Calculated density and mean nearest-neighbour distance of crystals that contain oxygen

For 13 crystals that contain oxygen, the density and mean nearest-neighbour distance were computed with SevenNet-0+D3(BJ) using SevenNet, and the results are given in the table. As a quantity determined by the formula, the mean atomic mass is not among the calculated results.

| crystal | structure | density (g/cm³) | mean atomic mass (u) | mean nearest-neighbour distance (Å) |
|---|---|---|---|---|
| NaCuO | I4/mmm | 3.86 | 34.2 | 2.00 |
| Rb2AlGaO4 | F-43m | 3.96 | 41.5 | 2.17 |
| Mg4ZnCdO6 | P2/m | 5.06 | 30.9 | 2.12 |
| BaSr2MgGe2O8 | P-3m1 | 5.15 | 43.6 | 1.94 |
| Sr4Zr3TiO12 | Im-3m | 5.15 | 43.2 | 2.20 |
| Ba2ScNbO6 | P4/mmm | 5.92 | 50.9 | 2.19 |
| AgPO3 | Fd-3m | 6.15 | 37.4 | 1.88 |
| AlGaIn2O6 | R-3 | 6.55 | 42.2 | 1.97 |
| BaZr2PbO6 | P4/mmm | 6.94 | 62.3 | 2.27 |
| Lu2ScAlO6 | C2/m | 7.79 | 51.8 | 1.97 |
| MgTiBi2O6 | R-3 | 7.89 | 58.6 | 2.07 |
| MgHg3O4 | Pm | 8.79 | 86.3 | 2.12 |
| ZrHf3O8 | P-42m | 9.38 | 62.9 | 2.06 |

A trend linking the mean nearest-neighbour distance to the mean atomic mass cannot be discerned among these values. Among these crystals, BaZr2PbO6 shows the largest mean nearest-neighbour distance (2.27 Å), while AgPO3 shows the smallest (1.88 Å).